### Effective hole mass, band gap and volume per atom of crystals of three elements

The table lists effective hole mass, band gap and volume per atom for 8 crystals of three elements. All values were calculated at the WC level with SIESTA.

```
crystal,hole mass (mₑ),band gap (eV),volume per atom (Å³)
HfTiO4 (P2_1/c),2.5,2.12,11.351
GaAlP2 (Cm),0.3,1.47,20.605
Ga6AsP5 (C222),0.2,1.45,20.975
TiSiO4 (Cmmm),1.7,1.01,9.169
ZrHfSe4 (Pc),0.3,0.60,22.360
Cd3Te2Se (Imm2),0.1,0.54,32.286
CuAuI2 (P3m1),0.3,0.51,30.442
Al5Sb2P3 (R3m),0.2,0.31,24.068
```

Of all entries, HfTiO4 has the largest band gap, at 2.12 eV, and Al5Sb2P3 the smallest, at 0.31 eV. A larger volume per atom mostly goes with a smaller band gap. The tendency does not hold for GaAlP2 compared with TiSiO4. Although GaAlP2 has the larger volume per atom (20.605 Å³, against 9.169 Å³ for TiSiO4), its band gap of 1.47 eV is larger than the 1.01 eV of TiSiO4. With WC, calculated band gaps tend to be smaller than those measured.